Given below are density and mean nearest-neighbour distance of 10 crystals that contain germanium, as calculated with PBEsol+SOC using VASP 6.6.1. No calculation was needed for the mean atomic mass, which follows directly from the formula.

<table>
<tr><th>crystal</th><th>mean atomic mass (u)</th><th>density (g/cm³)</th><th>mean nearest-neighbour distance (Å)</th></tr>
<tr><td>TaGe (zinc blende)</td><td>126.79</td><td>8.6</td><td>2.510</td></tr>
<tr><td>Ge3Pb (P-4m2)</td><td>106.27</td><td>6.4</td><td>2.568</td></tr>
<tr><td>GeTe (rock salt)</td><td>100.11</td><td>6.4</td><td>2.957</td></tr>
<tr><td>GeSn (zinc blende)</td><td>95.67</td><td>5.5</td><td>2.655</td></tr>
<tr><td>Ge3Sn (P-3m1)</td><td>84.15</td><td>5.4</td><td>2.511</td></tr>
<tr><td>Ge3Sn (P3m1)</td><td>84.15</td><td>5.4</td><td>2.521</td></tr>
<tr><td>GeSe (rock salt)</td><td>75.80</td><td>5.8</td><td>2.784</td></tr>
<tr><td>SiGe3 (P-4m2)</td><td>61.49</td><td>4.6</td><td>2.427</td></tr>
<tr><td>SiGe3 (P-3m1)</td><td>61.49</td><td>4.6</td><td>2.413</td></tr>
<tr><td>TiGe (zinc blende)</td><td>60.25</td><td>4.2</td><td>2.498</td></tr>
</table>

At 8.6 g/cm³, the density of TaGe is the highest in the table. The lowest is that of TiGe, at 4.2 g/cm³. A higher density mostly goes with a higher mean atomic mass here. Compare GeSe (density 5.8 g/cm³, mean atomic mass 75.80 u) with Ge3Sn (P-3m1) (density 5.4 g/cm³, mean atomic mass 84.15 u). GeSe has the higher density, yet the lower mean atomic mass. The density of Ge3Sn (P-3m1) is below that of GeSe in spite of heavier atoms. This follows from the larger volume per atom of Ge3Sn (P-3m1), 25.9 Å³ against 21.6 Å³, since density equals mean atomic mass divided by volume per atom.